We calculated the band gap and volume per atom of 9 crystals that contain chlorine at the r2SCAN level with VASP. The values are listed in the table below. Unlike the other columns, the mean atomic mass is obtained from the formula alone and not from the calculations.

| crystal | structure | band gap (eV) | mean atomic mass (u) | volume per atom (Å³) |
|---|---|---|---|---|
| Na6MnCl8 | Fm-3m | 3.7 | 31.8 | 22.813 |
| Ca2CuCl2O2 | I4/mmm | 0.0 | 35.2 | 16.053 |
| LiGaNiCl6 | P-31c | 1.8 | 38.7 | 19.161 |
| Ca6As3Br2Cl | P31m | 2.2 | 55.0 | 31.218 |
| LaYCl6 | P-6 | 4.5 | 55.1 | 25.346 |
| RbK2BiCl6 | Fm-3m | 4.4 | 58.5 | 37.983 |
| RbHgCl3 | cubic perovskite | 0.0 | 78.5 | 29.680 |
| Cs3BiCl6 | Fm-3m | 4.4 | 82.0 | 41.725 |
| Cd2AsCl | R3m | 0.0 | 83.8 | 29.571 |

The values of volume per atom span the interval between 16.053 Å³, for Ca2CuCl2O2, and 41.725 Å³, for Cs3BiCl6. As a rule, though not in every case, the mean atomic mass is higher for crystals whose volume per atom is larger. A comparison of RbK2BiCl6 and Cd2AsCl runs against this tendency. RbK2BiCl6 has the larger volume per atom of the two (37.983 Å³ against 29.571 Å³), while its mean atomic mass (58.5 u) is lower than that of Cd2AsCl (83.8 u).